Ionisation energy and minimum direct gap in films with (010) faces that contain phosphorus

I calculated the ionisation energy and minimum direct gap of 12 films with (010) faces that contain phosphorus with PBE, using the unnamed plane-wave code, and the table lists the results.

| crystal | crystal structure | film | ionisation energy (eV) | minimum direct gap (eV) |
|---|---|---|---|---|
| Ba3P4(010) | Fdd2 | 4.6 Å | 2.76 | 1.121 |
| Ga4SbAs2P(010) | Cm | 10.3 Å | 4.87 | 0.788 |
| Al5Ga5In5As9P6(010) | – | 10 Å, P at the surface | 5.11 | 0.954 |
| Ga2In3As2P3(010) | Cm | 6.2 Å | 5.11 | 0.852 |
| In4As2PN(010) | Cm | 8.3 Å | 5.12 | 0.789 |
| In5As2P3(010) | Cm | 4.3 Å | 5.28 | 1.708 |
| Al2GaAsP2(010) | Imm2 | 17.8 Å | 5.31 | 1.637 |
| Al2GaAs2P(010) | Cm | 10.0 Å | 5.31 | 1.255 |
| Al3InSb2P2(010) | Cm | 4.2 Å | 5.39 | 1.812 |
| MgGeP2(010) | Pna2_1 | 12.2 Å | 5.48 | 1.615 |
| AlGa2P3(010) | – | 12 Å, P at the surface | 5.51 | 1.776 |
| AlGaIn2P4(010) | Cm | 4.0 Å | 5.61 | 2.111 |

I find the largest minimum direct gap for AlGaIn2P4(010) and the smallest for Ga4SbAs2P(010), at 2.111 eV and 0.788 eV respectively. On the whole, the ionisation energy is higher where the minimum direct gap is larger. The ionisation energy of Ba3P4(010) is lower than that of In4As2PN(010) (2.76 eV against 5.12 eV), even though Ba3P4(010) has the larger minimum direct gap (1.121 eV against 0.789 eV). I also find the tendency broken by In5As2P3(010) and MgGeP2(010). The minimum direct gap of In5As2P3(010) is larger, 1.708 eV compared with 1.615 eV for MgGeP2(010), but its ionisation energy is lower, at 5.28 eV against 5.48 eV. The 7 crystals that contain arsenic have a mean minimum direct gap of 1.140 eV. The others average 1.687 eV.